### Calculated minimum direct gaps of crystals that contain yttrium

The table below lists the minimum direct gaps of 13 crystals that contain yttrium, calculated with HSEsol in the unnamed plane-wave code. The geometries were not relaxed in these calculations but taken from an earlier relaxation with r2SCAN. The mean atomic mass is derived from the formula alone and does not come from the calculations.

```
crystal            mean atomic mass (u)  minimum direct gap (eV)
Y2SiSnO7 (Cm)                      39.7                     5.57
La2Y2Sc2O9 (P3m1)                  46.0                     4.58
Y2ScGaN4 (Cm)                      43.6                     2.29
La2Lu2Y2O9 (P3m1)                  63.3                     5.25
YAlN2 (C2/m)                       36.0                     1.51
Y2ScInN4 (Cm)                      49.2                     2.24
YScGa6N8 (C2/m)                    41.5                     1.15
YScAl2N4 (P4/mmm)                  30.5                     1.55
La2Y2Al2O9 (P3m1)                  43.6                     3.31
Y2ScAlN4 (Cm)                      38.2                     2.22
Y3Sc4N7 (R3m)                      38.9                     1.65
Y2ZrSiO7 (Cm)                      37.2                     6.27
Y2SiGeO7 (Cm)                      35.5                     6.16
```

Within this set, the minimum direct gap shows no evident dependence on the mean atomic mass. Whether each of these crystals can be made is not settled by such calculations, and several exist only on paper.